Below are 7 crystals of space group Cmcm that contain oxygen. For each one, the table gives Young's modulus, transverse speed of sound and maximum zone-centre phonon frequency without LO shift. The values come from SevenNet-0 calculations in SevenNet.

<table>
<tr><th>crystal</th><th>Young's modulus (GPa)</th><th>transverse speed of sound (km/s)</th><th>max. phonon at Γ, no LO shift (cm⁻¹)</th></tr>
<tr><td>BaSO4</td><td>41.0</td><td>2.0</td><td>1038</td></tr>
<tr><td>MgMoO4</td><td>81.8</td><td>3.0</td><td>909</td></tr>
<tr><td>MgGe2O5</td><td>183.1</td><td>3.9</td><td>822</td></tr>
<tr><td>Ti2AlO5</td><td>160.4</td><td>4.0</td><td>749</td></tr>
<tr><td>MgHf2O5</td><td>155.7</td><td>2.9</td><td>689</td></tr>
<tr><td>MgZr2O5</td><td>145.0</td><td>3.6</td><td>678</td></tr>
<tr><td>CaRuO3</td><td>144.9</td><td>3.2</td><td>527</td></tr>
</table>

The transverse speed of sound ranges from 2.0 km/s for BaSO4 to 4.0 km/s for Ti2AlO5. Compare Young's modulus and transverse speed of sound. In most cases, the crystal with the higher Young's modulus also has the higher transverse speed of sound. MgHf2O5 and CaRuO3 are one exception. The Young's modulus of MgHf2O5 is higher (155.7 GPa against 144.9 GPa). But its transverse speed of sound is lower (2.9 km/s against 3.2 km/s).